Crystals that contain oxygen: band gap and effective electron mass

Below, 13 crystals that contain oxygen are listed together with their band gap and effective electron mass. All values were computed in SIESTA with PBE.

```
crystal      structure  band gap (eV)  electron mass (mₑ)
Zr3HfO8          P-4m2           4.03                0.85
ScTaO4          P2_1/c           3.64                1.40
SiGeO4           P-3m1           3.42                0.49
LuAlO3        P6_3/mmc           3.31                0.37
HfSO             P2_13           2.81                0.93
ZrGeO4        P2_12_12           2.73                0.50
CaCrO4        I4_1/amd           2.25                1.35
ZrAl2PbO6          R32           2.17                1.39
Mg2HfSnO6         I4/m           2.07                0.29
Mg4Zn3O7          R-3m           1.96                0.32
ZnAl3GaCdO8        P-1           1.89                0.28
ScGaIn2O6        P-6m2           1.62                0.23
MgZnSnO4        Pmc2_1           1.49                0.21
```

No crystal in the table exceeds the effective electron mass of ScTaO4 (1.40 mₑ), and none falls below that of MgZnSnO4 (0.21 mₑ). Band gap and effective electron mass are positively correlated in this set: crystals whose band gap is larger mostly have a larger effective electron mass. SiGeO4 and ZrAl2PbO6 run counter to this tendency. With 3.42 eV, SiGeO4 has a larger band gap than ZrAl2PbO6 with 2.17 eV, but a smaller effective electron mass: 0.49 mₑ compared with 1.39 mₑ. Averaged over the 3 crystals that contain zinc, the effective electron mass is 0.27 mₑ. For the remaining crystals the mean is 0.78 mₑ.